**Crystals of space group Cmmm: density, minimum direct gap and volume per atom**

This screening covers 7 crystals of space group Cmmm. For each crystal, the density, minimum direct gap and volume per atom were computed at the PBEsol+D3(BJ) level using SIESTA 5.4.2.

| crystal | density (g/cm³) | minimum direct gap (eV) | volume per atom (Å³) |
|---|---|---|---|
| Si3GeO8 | 4.798 | 3.60 | 8.216 |
| Mg5ZnO6 | 4.206 | 3.93 | 9.307 |
| Mg3ZnO4 | 4.508 | 3.51 | 9.314 |
| SnSiO4 | 5.829 | 1.77 | 10.008 |
| GeSnO4 | 6.457 | 0.49 | 10.945 |
| ZnHgF4 | 6.824 | 1.74 | 13.868 |
| LiBiBr2Cl2 | 4.498 | 2.68 | 27.480 |

Of all crystals listed, LiBiBr2Cl2 has the largest volume per atom (27.480 Å³). Si3GeO8 has the smallest volume per atom (8.216 Å³). In this table, the volume per atom mostly falls as the minimum direct gap rises. A few crystals may depart from this. LiBiBr2Cl2 and GeSnO4 run against this trend. LiBiBr2Cl2 has the larger minimum direct gap (2.68 eV against 0.49 eV). Yet its volume per atom is larger, at 27.480 Å³ against 10.945 Å³.